Computed density of states near the Fermi level and work function of films with (110) faces

We ran PBE calculations in Quantum ESPRESSO 7.5 on 19 films with (110) faces, and the table shows the resulting density of states near the Fermi level and work function. The geometries were taken from an earlier relaxation with PBEsol.

| crystal | crystal structure | film | DOS within 0.2 eV of the Fermi level (states/eV per atom) | work function (eV) |
|---|---|---|---|---|
| Au(110) | bcc | 6.9 Å | 0.295 | 5.2 |
| CoPt(110) | – | 8 Å, Co at the surface | 1.436 | 5.1 |
| AlIr(110) | CsCl type | 10.6 Å | 0.356 | 5.0 |
| Fe(110) | bcc | 11.8 Å | 1.031 | 4.9 |
| NiSi(110) | Pmmn | 11.0 Å | 0.224 | 4.7 |
| Co2C(110) | Pnnm | 12.2 Å | 1.164 | 4.4 |
| ZrSi(110) | – | 10 Å, Si at the surface | 0.391 | 4.3 |
| TiAlCoCu(110) | P4mm | 9.9 Å | 0.770 | 4.3 |
| HfN(110) | rock salt | 12.7 Å | 0.431 | 3.7 |
| PbBi(110) | P4/mmm | 9.8 Å | 0.614 | 3.7 |
| Ta2VC3(110) | I4/mmm | 6.5 Å | 0.524 | 3.6 |
| ScAg(110) | CsCl type | 12.0 Å | 0.952 | 3.6 |
| Li5Mg2(110) | – | 11 Å, Mg at the surface | 0.540 | 3.5 |
| Ti2CN(110) | P4/mmm | 8.5 Å | 0.262 | 3.5 |
| LaIrP(110) | I4_1md | 7.3 Å | 0.497 | 3.4 |
| Ti(110) | fcc | 5.7 Å | 1.761 | 3.4 |
| NaLi(110) | – | 10 Å, Na at the surface | 0.487 | 3.1 |
| HfTiN(110) | Pmn2_1 | 8.0 Å | 1.038 | 3.1 |
| ScS(110) | rock salt | 14.6 Å | 0.581 | 3.1 |

Of all the crystals in the table, Ti(110) has the highest density of states near the Fermi level at 1.761 states/eV per atom, while NiSi(110) has the lowest at 0.224 states/eV per atom. The work function does not follow the density of states near the Fermi level in any recognisable pattern across this set. A similar density of states near the Fermi level does not guarantee a similar work function, as Fe(110) and HfTiN(110) show. Their density of states near the Fermi level values are 1.031 states/eV per atom and 1.038 states/eV per atom, but their work function values are 4.9 eV and 3.1 eV. The 3 crystals that contain cobalt have a mean density of states near the Fermi level of 1.123 states/eV per atom, while the others average 0.624 states/eV per atom.